The lattice parameters a of 8 crystals of space group P-6m2 that contain iodine follow. They were calculated with GPAW 26.7.0, using LDA. The mean atomic mass is taken directly from the formula.

```
crystal	a (Å)	mean atomic mass (u)
Na3ICl2	3.969	44
WMoP2I2	3.318	99
CsBa2PI2	4.581	115
MoAsI	3.357	99
CrWP2I2	3.292	92
TaAsI	3.516	128
Rb3ICl2	4.502	76
WAsI	3.341	129
```

CsBa2PI2 has the largest lattice parameter a in the table, 4.581 Å. CrWP2I2 has the smallest lattice parameter a, 3.292 Å. No consistent relation between the lattice parameter a and the mean atomic mass appears in this set. Crystals that contain tungsten: 3 entries, mean lattice parameter a 3.317 Å. All others: mean lattice parameter a 3.985 Å. The lattice parameter a is almost equal for CrWP2I2 (3.292 Å) and WAsI (3.341 Å). The mean atomic mass is not: 92 u against 129 u.